This table holds calculated formation energy and volume per atom for 19 crystals that contain mercury, obtained with r2SCAN in VASP. The mean atomic mass came from the formula, not from the calculations.

```
crystal	mean atomic mass (u)	formation energy (eV/atom)	volume per atom (Å³)
Cu2HgGeS4 (P1)	66.07	-0.2967	20.32
Zn3Cd2HgS6 (P1)	67.83	-0.7802	22.40
HgHF (P4/nmm)	73.53	-0.4030	12.25
ZnCd2HgS4 (Cm)	77.38	-0.6790	24.02
Be7HgTe8 (Pm)	80.28	-0.3933	24.17
Cu4Hg2GeSnSe8 (Amm2)	92.40	-0.3130	23.99
Ag2HgSiTeSe2O (Cm)	93.24	-0.4846	24.29
Zn2Cd3HgSe6 (Cm)	95.20	-0.6758	26.87
HgAsSe2 (R-3m)	108.36	-0.0176	23.18
Zn4HgTe5 (R3m)	110.01	-0.4778	29.87
ZnHg3Se2S2 (P3m1)	111.15	-0.3432	26.12
HgPbS2 (R3m)	117.98	-0.3491	27.46
HgPbS2 (P3m1)	117.98	-0.3008	30.55
ZnCd2Hg3Te6 (P3m1)	138.13	-0.3656	34.27
MgHg4Te4Se (I-4)	141.60	-0.3639	33.92
Sr2HgPt (R3m)	142.73	-0.5814	36.50
KHg2 (Imma)	146.76	-0.2981	31.74
CdHg4Te5 (Imm2)	155.28	-0.2646	35.53
Hg2Pt (P4/mmm)	198.75	-0.0821	22.58
```

A larger volume per atom tended to go with a higher mean atomic mass. A counterexample was Zn4HgTe5 compared with Hg2Pt. Its volume per atom of 29.87 Å³ exceeded the 22.58 Å³ of Hg2Pt, but its mean atomic mass of 110.01 u was lower than the 198.75 u of Hg2Pt.

Some of these crystals exist only on paper, and the calculations did not show whether all of them can be made.